## Calculated density and lattice parameter a of crystals of space group I-42m that contain tellurium

Using UPET 0.3.1 with PET-OMat-S, I obtained density and lattice parameter a for 8 crystals of space group I-42m that contain tellurium. These are listed in the table.

| crystal | density (g/cm³) | a (Å) |
|---|---|---|
| Ga2InCuTe4 | 5.188 | 6.6415 |
| ZnAu2SnTe4 | 6.918 | 6.3881 |
| CdCu2PbTe4 | 6.231 | 6.3418 |
| CdCu2SnTe4 | 5.805 | 6.3127 |
| Zn2AlAuTe4 | 5.946 | 6.2610 |
| CdCu2GeTe4 | 5.787 | 6.2373 |
| CdCu2SiTe4 | 5.631 | 6.1974 |
| Cu3PTe4 | 5.812 | 5.9622 |

I find the largest lattice parameter a for Ga2InCuTe4 (6.6415 Å) and the smallest for Cu3PTe4 (5.9622 Å). Within this set, the lattice parameter a does not follow the density in any recognizable manner.